This table holds mean nearest-neighbour distance and density for 7 crystals of space group I4/mmm. The values come from CHGNet 0.3.0 calculations run in the chgnet package. The mean atomic mass needs no calculation, since the formula already fixes it.

| crystal | mean atomic mass (u) | mean nearest-neighbour distance (Å) | density (g/cm³) |
|---|---|---|---|
| La2MgO4 | 52.30 | 2.25 | 5.81 |
| BaO2 | 56.44 | 1.91 | 5.39 |
| Sr2ZrO4 | 47.21 | 2.19 | 4.89 |
| CaMn2Ge2 | 59.04 | 2.58 | 5.60 |
| MoGe2 | 80.40 | 2.67 | 8.63 |
| BaSrCa2Ti4O12 | 34.43 | 2.11 | 4.68 |
| Ti2Al12WMo | 43.71 | 2.71 | 4.66 |

We see no clear relation between the mean atomic mass and the mean nearest-neighbour distance here. The largest mean nearest-neighbour distance in the table belongs to Ti2Al12WMo, at 2.71 Å. At the other end is BaO2, with 1.91 Å.